The table below lists the net spin moments per atom of 13 crystals of space group C2/c, calculated with r2SCAN in VASP. The crystal structures were relaxed beforehand with PBE+U. The mean atomic mass follows from the formula alone and is not computed.

```
crystal,mean atomic mass (u),net moment per atom (μB)
NiCu2As2O7,37,0.000
VMnFeO4,32,0.286
Ba3NiSi2O8,47,0.143
Co2S3O8,26,0.000
CrCu2F5,34,0.375
VFePt2O6,59,0.000
Rb2V2O5F2,36,0.000
CrCu2AgO4,44,0.125
Na2Mn3WO8,37,0.929
Fe2Si2O7,25,0.000
VTlSi2O6,41,0.200
Nb2MnCo2O8,37,0.846
VCuGe2O6,36,0.000
```

The mean net spin moment per atom is 0.687 μB over the 3 crystals that contain manganese and 0.084 μB over the rest. The mean atomic mass and the net spin moment per atom show no clear relation in this table.